Calculated volume per atom, maximum atomic spin moment and formation energy of crystals that contain strontium

We consider 7 crystals that contain strontium. Their volume per atom, maximum atomic spin moment and formation energy, given in the table, are results of PBE+U calculations carried out in VASP 6.6.1.

```
crystal               volume per atom (Å³)  max. spin moment of an atom (μB)  formation energy (eV/atom)
Sr3LaV2O9 (P6_3/mmc)                  14.8                              0.48                      -3.019
BaSrNi3F10 (C2/m)                     13.3                              1.84                      -3.079
SrHfCo2O6 (R-3c)                      14.7                              2.97                      -2.415
Sr3CrPtO6 (C2/c)                      14.4                              3.68                      -2.438
Sr2FeP2O8 (C2/m)                      15.0                              3.75                      -2.999
SrFeF4 (Cmc2_1)                       14.9                              3.77                      -3.382
Sr3LaFeO6 (R-3c)                      15.3                              4.22                      -2.935
```

The largest maximum atomic spin moment in the table belongs to Sr3LaFeO6 (4.22 μB), the smallest to Sr3LaV2O9 (0.48 μB). A general tendency may be observed here: the larger the maximum atomic spin moment, the larger, as a rule, the volume per atom. The tendency does not hold in every case. Compare Sr3CrPtO6 and Sr3LaV2O9: the former has the larger maximum atomic spin moment (3.68 μB against 0.48 μB), but its volume per atom is smaller (14.4 Å³ against 14.8 Å³). Averaged over the 3 crystals that contain iron, the maximum atomic spin moment is 3.91 μB. For the remaining crystals the mean is 2.24 μB.